For 12 films with (100) faces, the surface energy and density of states near the Fermi level were obtained from PBEsol calculations carried out in GPAW 26.7.0, and the results are compiled below.

\begin{tabular}{lrrrr}
\hline
crystal & crystal structure & film & surface energy (J/m²) & DOS within 0.2 eV of the Fermi level (states/eV per atom) \\
\hline
NiPtW(100) & Imm2 & 4.1 Å & 2.910 & 1.07 \\
Mn2RuGe(100) & Ama2 & 4.1 Å & 2.182 & 1.01 \\
AlFe2B2(100) & Cmmm & 5.8 Å & 3.292 & 0.80 \\
TiTaSi3Ge(100) & C2 & 6.3 Å & 2.107 & 0.58 \\
CoRuSiGe(100) & P2\_1 & 9.2 Å & 2.197 & 0.53 \\
CsFe2SiAs(100) & I4mm & 5.5 Å & 0.879 & 0.47 \\
MgCuS2(100) & C2/m & 10.0 Å & 0.499 & 0.47 \\
TaVO4(100) & Cmmm & 9.8 Å & 1.178 & 0.41 \\
Cd2TeSe(100) & P4/nmm & 6.2 Å & 0.557 & 0.37 \\
AlBP2(100) & C2/m & 11.8 Å & 0.795 & 0.23 \\
Ge3C(100) & P-4m2 & 12.7 Å & 0.729 & 0.16 \\
BiAs(100) & C2/m & 10.8 Å & 0.290 & 0.14 \\
\hline
\end{tabular}

A higher surface energy is generally accompanied by a higher density of states near the Fermi level, although the trend is not strict. One counterexample is found in AlBP2(100), whose surface energy is higher than that of MgCuS2(100) (0.795 J/m² against 0.499 J/m²) while its density of states near the Fermi level is lower (0.23 states/eV per atom against 0.47 states/eV per atom).

With 1.07 states/eV per atom, the density of states near the Fermi level of NiPtW(100) is the highest in the set. The lowest density of states near the Fermi level, 0.14 states/eV per atom, is calculated for BiAs(100). Although the surface energies of Mn2RuGe(100) and CoRuSiGe(100) are almost equal, at 2.182 J/m² and 2.197 J/m², their densities of states near the Fermi level differ markedly, at 1.01 states/eV per atom and 0.53 states/eV per atom.